### Results for point defects in crystals that contain germanium: distance to the site's neighbours and maximum gap near the Fermi level

The table below lists distance to the site's neighbours and maximum gap near the Fermi level for 15 point defects in crystals that contain germanium, all calculated with rev-vdW-DF2 in VASP.

| crystal | crystal structure | defect | mean distance to neighbours (Å) | max. gap near the Fermi level (eV) |
|---|---|---|---|---|
| Si4Ge3 | Cm | 12.5% P | 2.399 | 0.25 |
| Ge2Sb2Te5 | P-3m1 | 5% As | 2.881 | 0.25 |
| GeBiSbSe4 | R3m | Sn-doped, cell of 28 atoms | 2.950 | 0.30 |
| GeSb2Se4 | – | Sn-doped, sheet, cell of 28 atoms | 2.943 | 0.30 |
| Ge2BiSbTe5 | R3m | 12.5% Cu | 2.551 | 0.31 |
| Ge8Se7S | Pm | 14.3% Br | 2.926 | 0.36 |
| ScGe2SbTe5 | P3m1 | Hf-doped, cell of 36 atoms | 2.919 | 0.39 |
| GeSb2S4 | R3m | Ga-doped, cell of 28 atoms | 2.260 | 0.40 |
| Ge4TeSeS2 | Pm | 6.25% Ga | 2.750 | 0.41 |
| Ge4Se3S | Pm | In-doped, cell of 32 atoms | 2.814 | 0.42 |
| Ge4S3O | Pm | 25% In | 2.591 | 0.43 |
| Ge2SeS | P2_1/m | 12.5% Sb | 2.751 | 0.55 |
| Sc2Ge2Te5 | P-3m1 | Mg-doped, cell of 36 atoms | 3.028 | 0.64 |
| GeS | Pnma | Te-doped, cell of 32 atoms | 2.753 | 1.06 |
| GeI2 | CdI2 type | Ga-doped, cell of 27 atoms | 3.012 | 1.23 |

Knowing the maximum gap near the Fermi level of a crystal here tells you little about its distance to the site's neighbours. The distance to the site's neighbours runs from 2.260 Å for Ga-doped GeSb2S4 up to 3.028 Å for Mg-doped Sc2Ge2Te5.